The following 8 crystals of two elements are listed with their Drude plasma energy and mean nearest-neighbour distance, as calculated in the unnamed code with r2SCAN. Mean atomic mass is fixed by the formula and is not a calculated quantity.

```
crystal   structure  mean atomic mass (u)  Drude plasma energy (eV)  mean nearest-neighbour distance (Å)
V2B       CdI2 type                    38                      4.48                                 2.10
Ni3Si    Cu3Au type                    51                      1.98                                 2.45
Y2Si           R-3m                    69                      2.68                                 2.84
Cu2Pt        I4/mmm                   107                      7.24                                 2.52
TaRh3    Cu3Au type                   122                      5.65                                 2.73
Ag3Pt          Pmmm                   130                      6.56                                 2.83
PdPt         P4/mmm                   151                      7.69                                 2.77
Ta2Nb     CdI2 type                   152                      6.84                                 2.84
```

Drude plasma energy ranges from 1.98 eV for Ni3Si to 7.69 eV for PdPt. Mean atomic mass and Drude plasma energy tend to rise together: where mean atomic mass is higher, Drude plasma energy is mostly higher. One exception: Ag3Pt, with mean atomic mass 130 u, has a Drude plasma energy of 6.56 eV, while Cu2Pt, with mean atomic mass 107 u, has 7.24 eV. So Ag3Pt has the higher mean atomic mass but its Drude plasma energy is lower.